**Computed values of maximum zone-centre phonon frequency without LO shift, elastic constant C11 and minimum optical phonon frequency for crystals of space group P4mm**

Calculated values of the maximum zone-centre phonon frequency without LO shift, elastic constant C11 and minimum optical phonon frequency are given below for 16 crystals of space group P4mm. They were obtained with PET-MAD-S 1.6, using UPET. The mean atomic mass given in the table is not a result of the calculations but follows directly from the formula.

```
crystal      max. phonon at Γ, no LO shift (cm⁻¹)  C11 (GPa)  mean atomic mass (u)  min. optical phonon at Γ (cm⁻¹)
YSc2InN4                                      608      353.7                  43.7                            113.8
LaYGa4Pt4                                     240      134.5                 128.7                             37.6
TiMoGe2                                       341      250.9                  72.3                            131.1
Ag4SbAs                                       160       86.1                 104.7                             37.4
AlPd2Ir2As                                    425      231.0                 116.5                             52.3
Na2Mg2CS                                      523      120.0                  23.1                             69.0
Ti2TaAl10W3                                   375      160.1                  68.6                             61.6
Rb2Mg2SbP                                     296       63.2                  62.0                             64.6
Ti3Al11W2                                     382      154.1                  50.5                             67.9
Zr2Ge2PBr                                     270      164.1                  73.1                            110.8
Zr2Ge2PI                                      263      179.0                  80.9                             77.2
YVCu2Si4                                      357      178.8                  47.4                            133.6
Zr2Ge2PCl                                     286      179.0                  65.7                            118.5
Li2PbBiP                                      427       65.9                  92.2                             34.6
TiWGe2                                        346      241.3                  94.2                            124.3
W2Si3Ge                                       442      356.4                  87.4                            127.0
```

- A tendency is seen for the minimum optical phonon frequency to increase with the elastic constant C11: crystals with a higher elastic constant C11 mostly show a higher minimum optical phonon frequency.
- An exception is provided by YSc2InN4 and YVCu2Si4. The elastic constant C11 is higher for YSc2InN4, at 353.7 GPa compared with 178.8 GPa, yet the minimum optical phonon frequency of YSc2InN4 is lower, at 113.8 cm⁻¹ compared with 133.6 cm⁻¹.
- Another deviation is observed for AlPd2Ir2As and Na2Mg2CS. Of the two, the higher elastic constant C11 belongs to AlPd2Ir2As, at 231.0 GPa against 120.0 GPa, whereas the minimum optical phonon frequency of AlPd2Ir2As is lower, at 52.3 cm⁻¹ against 69.0 cm⁻¹.
- Among the crystals listed, W2Si3Ge has the highest elastic constant C11, at 356.4 GPa, whereas the lowest elastic constant C11, 63.2 GPa, belongs to Rb2Mg2SbP.